Here we look at 11 crystals that contain aluminium. For each one, the table gives the maximum zone-centre phonon frequency without LO shift, formation energy and minimum optical phonon frequency, calculated with PBEsol using GPAW.

| crystal | max. phonon at Γ, no LO shift (cm⁻¹) | formation energy (eV/atom) | min. optical phonon at Γ (cm⁻¹) |
|---|---|---|---|
| AlGaIn2Sb4 (Pmm2) | 301 | -0.0943 | 41 |
| AlAuTe2 (I-42d) | 309 | -0.2447 | 24 |
| LiAlGe (half-Heusler) | 340 | -0.2868 | 294 |
| Mg2AlCuSe4 (I-42m) | 344 | -0.8917 | 61 |
| Al2SbAs (R3m) | 357 | -0.2417 | 57 |
| Al2InAs3 (I-4m2) | 368 | -0.3436 | 61 |
| Al8SbAs7 (Pmm2) | 379 | -0.3787 | 54 |
| Rb2NaAlF6 (Fm-3m) | 561 | -3.1746 | 95 |
| ScAl2InO6 (R3) | 695 | -2.8051 | 170 |
| BaAlSiH (P3m1) | 1231 | -0.4787 | 146 |
| LaAlH6 (R-3m) | 1629 | -0.3840 | -244 |

Crystals with a higher formation energy mostly have a lower maximum zone-centre phonon frequency without LO shift. Al8SbAs7 and Mg2AlCuSe4 go against this. With -0.3787 eV/atom, Al8SbAs7 has the higher formation energy (for Mg2AlCuSe4 it is -0.8917 eV/atom), but the maximum zone-centre phonon frequency without LO shift of Al8SbAs7, 379 cm⁻¹, is higher than that of Mg2AlCuSe4, 344 cm⁻¹. The formation energy runs from -3.1746 eV/atom for Rb2NaAlF6 up to -0.0943 eV/atom for AlGaIn2Sb4. For Al8SbAs7, the formation energy is -0.3787 eV/atom and the maximum zone-centre phonon frequency without LO shift is 379 cm⁻¹. For LaAlH6, the formation energy is close at -0.3840 eV/atom, but the maximum zone-centre phonon frequency without LO shift is clearly different at 1629 cm⁻¹.

If you spot a negative number among the phonon frequencies below, read it as an imaginary frequency. Imaginary frequencies mean the structure is not stable in the form shown.